Here we collect 6 crystals of three elements and list their transverse speed of sound, volume per atom, Poisson's ratio and elastic constant C44. All values were calculated with PBE, using VASP 6.6.1.

| crystal | structure | transverse speed of sound (km/s) | volume per atom (Å³) | Poisson's ratio | C44 (GPa) |
|---|---|---|---|---|---|
| TaNbB2 | P4/mmm | 4.01 | 12.2 | 0.230 | 125.3 |
| Ta2OsW | Heusler | 2.68 | 16.6 | 0.291 | 116.9 |
| ZrCu2Hg | Heusler | 2.14 | 16.5 | 0.327 | 73.8 |
| TiRuTe | half-Heusler | 2.60 | 19.2 | 0.336 | 53.2 |
| YGaO3 | P3m1 | 2.86 | 13.3 | 0.249 | 41.6 |
| KZnF3 | cubic perovskite | 2.93 | 14.1 | 0.300 | 31.5 |

You will see that Poisson's ratio and volume per atom tend to rise together: where the Poisson's ratio is higher, the volume per atom is mostly larger as well. ZrCu2Hg and Ta2OsW run against this: ZrCu2Hg has the higher Poisson's ratio (0.327 against 0.291), yet its volume per atom is smaller (16.5 Å³ against 16.6 Å³). If we sort the table by volume per atom, TiRuTe comes out on top with 19.2 Å³ and TaNbB2 at the bottom with 12.2 Å³.